Calculated maximum shift of a host atom, maximum atomic spin moment and density of states near the Fermi level of point defects in crystals that contain manganese

This data set lists the maximum shift of a host atom, maximum atomic spin moment and density of states near the Fermi level of 7 point defects in crystals that contain manganese. All values were calculated with PBEsol in the unnamed plane-wave code.

```
crystal   crystal structure                                                defect  max. shift of a host atom (Å)  max. spin moment of an atom (μB)  DOS within 0.4 eV of the Fermi level (states/eV per atom)
Mn2ZnO6               P-31m                           O vacancy, cell of 26 atoms                            0.3                               2.2                                                        0.4
MnInNi2             Heusler                          In vacancy, cell of 31 atoms                            0.2                               3.6                                                        0.7
MnInO3             P6_3/mmc                   In-on-Mn antisite, cell of 30 atoms                            0.2                               3.0                                                        0.1
MnInCu4              P6_3mc                   Mn-on-In antisite, cell of 36 atoms                            0.1                               3.9                                                        0.5
MnFe3                P4/mmm  Fe vacancy (next to 4 Fe and 4 Mn), cell of 31 atoms                            0.1                               2.4                                                        1.2
TiMnRh2             Heusler                   Mn-on-Rh antisite, cell of 32 atoms                            0.1                               3.6                                                        0.6
MnCo4Ni3              P-4m2                   Ni-on-Mn antisite, cell of 32 atoms                            0.0                               2.7                                                        1.2
```

Taking only the 3 crystals that contain indium, the mean density of states near the Fermi level comes to 0.4 states/eV per atom. The other crystals give a mean of 0.8 states/eV per atom. Crystals with a higher density of states near the Fermi level generally have a smaller maximum shift of a host atom, although the pattern is not without exceptions. One counter-example is the In vacancy in MnInNi2, whose density of states near the Fermi level of 0.7 states/eV per atom is higher than the 0.5 states/eV per atom of the Mn-on-In antisite in MnInCu4. Even so, its maximum shift of a host atom is larger, at 0.2 Å compared with 0.1 Å.